Calculated lattice parameter c, mean nearest-neighbour distance and density of crystals of the WC type

My calculations with PET-OMat-S in UPET gave the lattice parameter c, mean nearest-neighbour distance and density of the 13 crystals of the WC type shown in the table. I did not calculate the mean atomic mass, since it can be worked out from the chemical formula alone.

| crystal | c (Å) | mean nearest-neighbour distance (Å) | density (g/cm³) | mean atomic mass (u) |
|---|---|---|---|---|
| LuTe | 3.976 | 3.06 | 9.0 | 151.3 |
| VS | 3.074 | 2.39 | 5.2 | 41.5 |
| LuSc | 5.329 | 3.32 | 6.8 | 110.0 |
| TiS | 3.201 | 2.48 | 4.4 | 40.0 |
| ZrN | 2.920 | 2.33 | 7.0 | 52.6 |
| HfS | 3.442 | 2.61 | 10.2 | 105.3 |
| YTe | 4.061 | 3.12 | 6.1 | 108.3 |
| SiC | 2.580 | 2.10 | 3.6 | 20.0 |
| ZrS | 3.474 | 2.64 | 5.7 | 61.6 |
| RhMo | 4.432 | 2.74 | 11.2 | 99.4 |
| YSc | 5.429 | 3.38 | 3.9 | 66.9 |
| AuPt | 4.785 | 2.84 | 19.5 | 196.0 |
| GaN | 2.695 | 2.18 | 6.8 | 41.9 |

At the top of the range for lattice parameter c is YSc with 5.429 Å, and at the bottom is SiC with 2.580 Å. There is a rough trend in the table. The crystals with a larger mean nearest-neighbour distance usually also have a larger lattice parameter c. An example that breaks the pattern is LuTe compared with RhMo. Its mean nearest-neighbour distance (3.06 Å) is larger than that of RhMo (2.74 Å), and still its lattice parameter c (3.976 Å) is smaller than the 4.432 Å of RhMo. For TiS 3.201 Å, ZrS 3.474 Å, HfS 3.442 Å, where only one element changes down a group, I found that the lattice parameter c neither increases nor decreases throughout.